## Table: ionisation energy, electron affinity and band gap, films with (11-20) faces that contain tin

Below are 9 films with (11-20) faces that contain tin with their ionisation energy, electron affinity and band gap. All values were calculated in VASP at the PBE level.

```
crystal            crystal structure             film  ionisation energy (eV)  electron affinity (eV)  band gap (eV)
SnPbO2(11-20)                    R3m            5.7 Å                   4.316                    3.25          1.071
GeSn2C(11-20)                    R3m            6.0 Å                   4.342                    4.17          0.170
SnGeSiC(11-20)                  P3m1            7.5 Å                   4.541                    4.38          0.158
SiSn3(11-20)                     R3m  9.0 Å, H-capped                   4.599                    3.86          0.744
GeSn4Te4Se(11-20)                R3m            4.4 Å                   4.625                    3.82          0.802
SnPb4Te4Se(11-20)                R3m            9.1 Å                   4.728                    3.84          0.892
Si3Sn(11-20)                     R3m  4.1 Å, H-capped                   5.089                    3.06          2.025
Si2Sn(11-20)                   P-3m1  4.1 Å, H-capped                   5.096                    3.12          1.981
ZnSnN2(11-20)                    R3m            3.4 Å                   5.508                    4.51          0.993
```

The largest band gap in the table is that of Si3Sn(11-20) (2.025 eV), the smallest that of SnGeSiC(11-20) (0.158 eV). On the whole, crystals with a larger electron affinity have a smaller band gap, though not without exception. Compare ZnSnN2(11-20) with SiSn3(11-20): ZnSnN2(11-20) has the larger electron affinity (4.51 eV against 3.86 eV) but the larger band gap (0.993 eV against 0.744 eV).